We consider 8 crystals that contain titanium. For each of them, density of states near the Fermi level and volume per atom were calculated with revPBE, using VASP 6.6.1.

| crystal | structure | DOS within 0.2 eV of the Fermi level (states/eV per atom) | volume per atom (Å³) |
|---|---|---|---|
| TiCr2Mo | Heusler | 1.039 | 13.8 |
| Ti2Pd | I4/mmm | 0.682 | 16.5 |
| TiSi | Cmmm | 0.591 | 14.8 |
| TiAgS2 | R3m | 0.586 | 18.3 |
| TiAlWC | P-6m2 | 0.555 | 13.7 |
| TiN | rock salt | 0.441 | 9.7 |
| CaLaTi2O6 | Fm-3m | 0.276 | 12.3 |
| TiC | rock salt | 0.151 | 10.3 |

There is a general trend between the volume per atom and the density of states near the Fermi level. It is not strict, but a larger volume per atom mostly means a higher density of states near the Fermi level. An exception to the trend: TiAgS2 has a larger volume per atom than TiCr2Mo (18.3 Å³ against 13.8 Å³), but a lower density of states near the Fermi level (0.586 states/eV per atom against 1.039 states/eV per atom). For TiCr2Mo and TiAlWC, the volume per atom is almost the same, at 13.8 Å³ and 13.7 Å³. The density of states near the Fermi level is clearly different. It is 1.039 states/eV per atom for TiCr2Mo and 0.555 states/eV per atom for TiAlWC.